Mean nearest-neighbour distance and shear modulus for a set of crystals of space group P-43m

This table contains mean nearest-neighbour distance and shear modulus of 10 crystals of space group P-43m. The values come from SevenNet-l3i5 calculations run in SevenNet 0.13.0.

```
crystal      mean nearest-neighbour distance (Å)  shear modulus (GPa)
TiAl3N4                                    1.928                   71
Si7Ge                                      2.376                   46
Si7C                                       2.122                   42
Si7Sn                                      2.408                   39
Si4Ge3C                                    2.127                   37
GeSn4C3                                    2.283                   37
V4Fe4Bi3As                                 2.486                   22
Ca4Mg3Ge4Pb                                2.947                   19
Al7GaAu4                                   2.624                   18
Cd4TeSe3                                   2.718                   13
```

Of all entries, Ca4Mg3Ge4Pb shows the largest mean nearest-neighbour distance (2.947 Å) and TiAl3N4 the smallest (1.928 Å). Where the shear modulus is higher, the mean nearest-neighbour distance is usually smaller. Compared with Si4Ge3C, Si7Ge has a higher shear modulus (46 GPa against 37 GPa) but a larger mean nearest-neighbour distance (2.376 Å against 2.127 Å), contrary to the tendency.